### Point defects in crystals that contain gallium: substitution energy, distance to the site's neighbours and change in volume per atom

The substitution energy, distance to the site's neighbours and change in volume per atom below are computed values. We got them with SevenNet-l3i5 in SevenNet 0.13.0, for 13 point defects in crystals that contain gallium.

| crystal | crystal structure | defect | substitution energy (eV) | mean distance to neighbours (Å) | change in volume (%) |
|---|---|---|---|---|---|
| AlGaIn2O6 | P-6m2 | Zn-doped, cell of 30 atoms | 1.843 | 2.169 | -0.962 |
| Al2Ga3Sb5 | R3m | Zn-doped, cell of 30 atoms | 0.126 | 2.667 | -0.375 |
| AlGaSbAs | P3m1 | Ti-doped, cell of 36 atoms | 0.316 | 2.602 | 0.055 |
| Ba2NbGaO6 | P4/mmm | N-doped, cell of 40 atoms | 4.449 | 1.983 | 0.166 |
| AlGa3Sb4 | Pmm2 | Te-doped, cell of 32 atoms | -0.197 | 2.777 | 0.384 |
| Ga2O3 | C2/m | Si-doped, cell of 30 atoms | -1.348 | 1.669 | 0.482 |
| Al3GaO6 | Cm | N-doped, cell of 30 atoms | 5.184 | 1.936 | 0.596 |
| Al2GaInO6 | R3 | Zn-doped, cell of 40 atoms | 2.118 | 2.153 | 0.743 |
| Sc3Ga2N5 | C2/m | O-doped, cell of 30 atoms | -2.805 | 2.297 | 0.850 |
| GaAlP2 | R3m | Sn-doped, +4.5% biaxial strain in the (0001) plane, cell of 28 atoms | 1.584 | 2.661 | 1.229 |
| LiGa2Pd | Heusler | Au-doped, cell of 32 atoms | 0.896 | 2.752 | 1.445 |
| MgGa3Ni4 | R-3m | In-doped, cell of 32 atoms | 0.695 | 2.631 | 1.715 |
| Ga5Pd | I4/mcm | In-doped, cell of 24 atoms | 2.153 | 2.940 | 4.733 |

The substitution energy doesn't tell you much about the distance to the site's neighbours here. They aren't related in any clear way.